### Results for films that contain oxygen: ionisation energy, electron affinity and minimum direct gap

This table holds calculated ionisation energy, electron affinity and minimum direct gap for 8 films that contain oxygen. The calculations were done in GPAW at the PBE0@PBE level. Before these calculations, all structures were relaxed with PBE.

```
crystal        crystal structure    film  ionisation energy (eV)  electron affinity (eV)  minimum direct gap (eV)
Na4ZrCO6(100)                 C2   9.3 Å                   6.013                     0.9                      5.2
BaLaGaO4(100)               I4mm   6.0 Å                   5.392                     2.2                      3.5
NaSbO3(10-11)                R-3  13.5 Å                   8.099                     3.9                      4.2
TaNbO5(010)                   Cm   5.8 Å                   7.833                     2.7                      5.3
NbInO4(001)                 P2/c   5.2 Å                   8.597                     3.4                      5.2
SiO2(010)                 Pna2_1  17.8 Å                   9.872                     3.4                      6.5
AlGaWO6(100)             P-42_1m   9.2 Å                   9.239                     5.2                      4.0
Na2HgO2(110)              I4/mmm   4.9 Å                   6.455                     2.1                      4.4
```

If one sorts the crystals by ionisation energy, the electron affinity mostly increases along with it: a higher ionisation energy tends to come with a larger electron affinity. One exception is SiO2(010). Its ionisation energy is higher than that of NaSbO3(10-11) (9.872 eV against 8.099 eV), and still its electron affinity, at 3.4 eV, is smaller than that of NaSbO3(10-11), at 3.9 eV. Of the crystals in the table, SiO2(010) has the highest ionisation energy (9.872 eV) and BaLaGaO4(100) the lowest (5.392 eV).